# The density and mean nearest-neighbour distance of crystals that contain bromine

The table summarizes MACE-MPA-0 results from MACE for the density and mean nearest-neighbour distance of 14 crystals that contain bromine. Note on the columns: the mean atomic mass is derived from the formula, not from the calculations.

| crystal | structure | density (g/cm³) | mean atomic mass (u) | mean nearest-neighbour distance (Å) |
|---|---|---|---|---|
| TlBr | CsCl type | 6.9 | 142 | 3.5376 |
| Cs4BrN | P-43m | 2.6 | 104 | 2.8350 |
| BaHBr | P4/nmm | 4.7 | 73 | 2.9202 |
| CsCdI2Br | P4/mmm | 4.6 | 116 | 3.1797 |
| K2PtBr6 | Fm-3m | 4.1 | 84 | 2.7853 |
| Rb6Br5Cl | C2/m | 3.6 | 79 | 3.5711 |
| Na4Br2O | I4/mmm | 2.8 | 38 | 2.4769 |
| InTlIBr | P4mm | 5.9 | 132 | 3.4270 |
| LaBr3 | P6_3/m | 4.9 | 95 | 3.0826 |
| Cs2SnI4Br2 | Imm2 | 4.2 | 117 | 3.0829 |
| Y2AsBr3 | P4/mmm | 4.3 | 82 | 2.8250 |
| HfBr2 | fluorite | 7.8 | 113 | 2.8651 |
| Na4Br3Cl | Pm-3m | 2.9 | 46 | 2.9860 |
| Hg2PBr | R-3m | 8.4 | 128 | 2.8405 |

There is a general trend for the density to be higher where the mean atomic mass is higher. Cs4BrN does not fit this tendency: its mean atomic mass is higher than that of BaHBr (104 u against 73 u), yet its density is lower (2.6 g/cm³ against 4.7 g/cm³). Cs4BrN is the less dense of the two even though its atoms are heavier. The reason is that they take up more room, with a volume per atom of 66.490 Å³ against 25.648 Å³ for BaHBr. Since density is mean atomic mass divided by volume per atom, the extra room more than offsets the heavier atoms. At one end of the range sits Hg2PBr, with a density of 8.4 g/cm³. At the other end is Cs4BrN, with 2.6 g/cm³.